Maximum zone-centre phonon frequency without LO shift, density and mean nearest-neighbour distance across crystals that contain sulfur

The maximum zone-centre phonon frequency without LO shift, density and mean nearest-neighbour distance of 9 crystals that contain sulfur were calculated with PET-OMat-S in UPET and are gathered in the table that follows.

| crystal | structure | max. phonon at Γ, no LO shift (cm⁻¹) | density (g/cm³) | mean nearest-neighbour distance (Å) |
|---|---|---|---|---|
| Pb5Se3S2 | R-3m | 215 | 7.71 | 3.06 |
| Hg2Pb3SeS4 | R3m | 225 | 8.03 | 2.92 |
| Mg4Te3S | P-4m2 | 305 | 3.40 | 2.70 |
| CdPbSeS | P6_3mc | 207 | 5.99 | 2.70 |
| ZnHg4Te3S2 | R3m | 250 | 6.96 | 2.67 |
| Na2GePbS4 | C2/m | 265 | 4.19 | 2.62 |
| SnS2 | Fd-3m | 306 | 4.18 | 2.60 |
| MnZnS2 | P-3m1 | 271 | 4.46 | 2.58 |
| Zn2Cd3TeS4 | I-4m2 | 282 | 4.74 | 2.50 |

The maximum zone-centre phonon frequency without LO shift ranges from 207 cm⁻¹ for CdPbSeS to 306 cm⁻¹ for SnS2. There is a broad tendency for the maximum zone-centre phonon frequency without LO shift to move opposite to the density, so that a higher density mostly comes with a lower maximum zone-centre phonon frequency without LO shift.

Compare Hg2Pb3SeS4 with CdPbSeS. The former has the higher density, 8.03 g/cm³ against 5.99 g/cm³, but its maximum zone-centre phonon frequency without LO shift is higher, 225 cm⁻¹ against 207 cm⁻¹. Another departure from the trend appears with Zn2Cd3TeS4 and Na2GePbS4. Although the density of Zn2Cd3TeS4 is higher (4.74 g/cm³ compared with 4.19 g/cm³ for Na2GePbS4), its maximum zone-centre phonon frequency without LO shift (282 cm⁻¹) is higher than that of Na2GePbS4 (265 cm⁻¹). Taking only the 3 crystals that contain selenium, the maximum zone-centre phonon frequency without LO shift averages 216 cm⁻¹, whereas the others average 280 cm⁻¹.